Listed here are 13 crystals that contain zinc together with their effective hole mass and mean nearest-neighbour distance, each value having been calculated at the r2SCAN level in VASP.

```
crystal       structure  hole mass (mₑ)  mean nearest-neighbour distance (Å)
Zn2CdHg2Te5        Imm2           0.142                               2.7168
ZnHg3S4          P6_3mc           0.157                               2.4235
Zn6Te4SeS            P3           0.289                               2.4844
Zn3HgSe2S2         Pmm2           0.294                               2.4063
Mg2ZnCd3Te6        C222           0.315                               2.7515
Sc4MnZnSe8        F-43m           0.348                               2.5572
Zn3CdO4            Amm2           0.412                               1.9856
ZnS                 R3m           0.439                               2.3323
Zn3SiGe2C3S3       P31m           0.519                               2.0545
Mg2ZnCd3O6           Cm           0.709                               2.0254
Mg3ZnO4            P3m1           1.084                               1.9696
Zn6WMoN8             Pm           1.402                               1.9284
Ca3ZnF8           Pm-3m           3.008                               2.2613
```

Among the crystals in the table, Mg2ZnCd3Te6 has the largest mean nearest-neighbour distance, at 2.7515 Å, while Zn6WMoN8 has the smallest, at 1.9284 Å. As a rule, those crystals whose mean nearest-neighbour distance is larger have an effective hole mass that is smaller. An exception is Mg2ZnCd3Te6 compared with ZnHg3S4. Its mean nearest-neighbour distance is larger: 2.7515 Å versus 2.4235 Å. Its effective hole mass is larger: 0.315 mₑ versus 0.157 mₑ.